**Table of electron affinity and minimum direct gap, films with (100) faces**

Below are 7 films with (100) faces with their electron affinity and minimum direct gap. Each value was computed in the unnamed code at the r2SCAN+D3(BJ)-ATM level.

```
crystal               crystal structure                    film  electron affinity (eV)  minimum direct gap (eV)
Al2GaInN4(100)                      I-4                   9.1 Å                     4.3                    0.799
GaCuS2(100)                      Pmn2_1                   5.7 Å                     4.3                    1.120
Sr3Ca3Ti6Se4O14(100)                  –  8 Å, Se at the surface                     5.9                    1.185
MgGeN2(100)                      Pna2_1                  13.8 Å                     3.2                    1.869
Ba2ZrO4(100)                     I4/mmm                   4.2 Å                     0.7                    3.280
BiVO4(100)                     I4_1/amd                   7.3 Å                     4.2                    3.432
MgH2(100)                        rutile                  11.2 Å                     2.5                    4.207
```

Top of the range in minimum direct gap: MgH2(100), 4.207 eV. Bottom: Al2GaInN4(100), 0.799 eV. A larger electron affinity usually goes with a smaller minimum direct gap in this table. Sr3Ca3Ti6Se4O14(100) goes against this. Its electron affinity is larger than that of Al2GaInN4(100) (5.9 eV against 4.3 eV). Yet its minimum direct gap is larger (1.185 eV against 0.799 eV).